The volume per atom, density and band gap shown below were not measured but calculated, with PBE+D3(BJ) in GPAW, for 10 crystals that contain cadmium. It is common for PBE+D3(BJ) to underestimate band gaps, so the values here are usually smaller than measured ones.

| crystal | structure | volume per atom (Å³) | density (g/cm³) | band gap (eV) |
|---|---|---|---|---|
| CdSe | WC type | 23.204 | 6.85 | 0.0 |
| Cd2SeS | R-3m | 21.162 | 6.59 | 0.0 |
| CdSe | P3_221 | 24.183 | 6.57 | 0.5 |
| CdO | wurtzite | 16.436 | 6.49 | 0.0 |
| Zn2CdTe3 | P6_3mc | 30.018 | 5.77 | 0.9 |
| CdPbSeS | P-6m2 | 32.133 | 5.56 | 0.0 |
| Cd2AsCl | R3m | 28.999 | 4.80 | 0.0 |
| ZnCd3S4 | P-43m | 23.462 | 4.70 | 1.3 |
| Cd3Bi2S2Cl8 | C2/m | 26.011 | 4.69 | 2.7 |
| TiCdCl6 | C2 | 25.342 | 3.05 | 1.9 |

The density and the band gap generally move in opposite directions here: where the density is higher, the band gap is usually smaller. The comparison of CdSe (P3_221) with CdPbSeS goes against the trend. Although CdSe (P3_221) has the higher density of the two, 6.57 g/cm³ rather than 5.56 g/cm³, its band gap is larger: 0.5 eV against 0.0 eV.

A second exception comes from Zn2CdTe3 and Cd2AsCl. Of the two, Zn2CdTe3 has the higher density, 5.77 g/cm³ against 4.80 g/cm³, yet its band gap of 0.9 eV is larger than the 0.0 eV of Cd2AsCl. ZnCd3S4 and Cd3Bi2S2Cl8 are close in density, at 4.70 g/cm³ and 4.69 g/cm³, but they differ clearly in band gap, which is 1.3 eV for ZnCd3S4 and 2.7 eV for Cd3Bi2S2Cl8. If we sort the table by density, CdSe (WC type) comes out on top with 6.85 g/cm³, and TiCdCl6 sits at the bottom with 3.05 g/cm³. The mean density is 4.18 g/cm³ for the 3 crystals that contain chlorine and 6.08 g/cm³ for the crystals that remain.